For 9 sheets that contain selenium we calculated the band gap, ionisation energy and electron affinity with PBEsol+D3(BJ), using GPAW 26.7.0. The results are collected in the table below. The structures used here were first relaxed with PBE+D3(BJ). The tabulated values were then calculated on those fixed structures.

```
crystal                       form  band gap (eV)  ionisation energy (eV)  electron affinity (eV)
Ga3Te2Se              single layer            1.5                    5.15                    3.65
GeAsSe                    2 layers            1.6                    5.36                    3.77
GaSe                      2 layers            1.4                    5.26                    3.81
InSe          parallel, Se over Se            1.2                    5.58                    4.42
Bi2Sb4Te3Se6              2 layers            0.5                    5.08                    4.58
Bi2Se2S       parallel, Se over Bi            0.6                    5.51                    4.89
Sb2Se3                    2 layers            0.2                    5.23                    5.01
Sb4Se3S3                  2 layers            0.3                    5.40                    5.11
GeSn2Se6                  2 layers            0.2                    5.77                    5.58
```

Sorting by band gap and by electron affinity gives broadly opposite orders, since crystals with a larger band gap tend to have a smaller electron affinity. GeAsSe and Ga3Te2Se go against this tendency. The band gap of GeAsSe (1.6 eV) is larger than that of Ga3Te2Se (1.5 eV), yet its electron affinity (3.77 eV) is larger than the electron affinity of Ga3Te2Se (3.65 eV).